Distance to the site's neighbours and change in volume per atom of point defects in crystals that contain aluminium

We ran SevenNet-l3i5 calculations in SevenNet 0.13.0 for 11 point defects in crystals that contain aluminium. The table shows the resulting distance to the site's neighbours and change in volume per atom.

| crystal | crystal structure | defect | mean distance to neighbours (Å) | change in volume (%) |
|---|---|---|---|---|
| AlF3 | Cmcm | Ge-doped, cell of 24 atoms | 1.9769 | 3.63 |
| InAlN2 | Cm | C-doped, +1% biaxial strain in the (10-10) plane, cell of 32 atoms | 2.0690 | 0.54 |
| AlBiO3 | R3c | Pb-doped, cell of 40 atoms | 2.1785 | 6.21 |
| Sc4AlN5 | R-3m | 25% Zr | 2.2632 | 1.97 |
| Hf5Al2C3 | R-3m | 11.1% B | 2.3403 | 0.66 |
| Al2Ga3As4P | R3m | 25% S | 2.4667 | −0.26 |
| Al2GaSb2As | P3m1 | Se-doped, cell of 24 atoms | 2.6273 | −0.70 |
| BaLaAlS4 | P2_1/m | Zr-doped, cell of 28 atoms | 2.6754 | −1.79 |
| Al4In4AsP7 | P2 | Sn-doped, cell of 32 atoms | 2.7116 | 2.04 |
| NaAlSi | P4/nmm | 12.5% Mg | 3.2788 | −0.85 |
| La3Al11 | Immm | 16.7% Hf | 3.3696 | −3.31 |

Pb-doped AlBiO3 has the largest change in volume per atom, at 6.21 %. La3Al11 with 16.7% Hf has the smallest change in volume per atom, at −3.31 %. Crystals with a larger distance to the site's neighbours mostly have a smaller change in volume per atom. Not all crystals follow this. Sn-doped Al4In4AsP7 has a larger distance to the site's neighbours than C-doped InAlN2, 2.7116 Å against 2.0690 Å. Its change in volume per atom, 2.04 %, is still larger than the 0.54 % of C-doped InAlN2.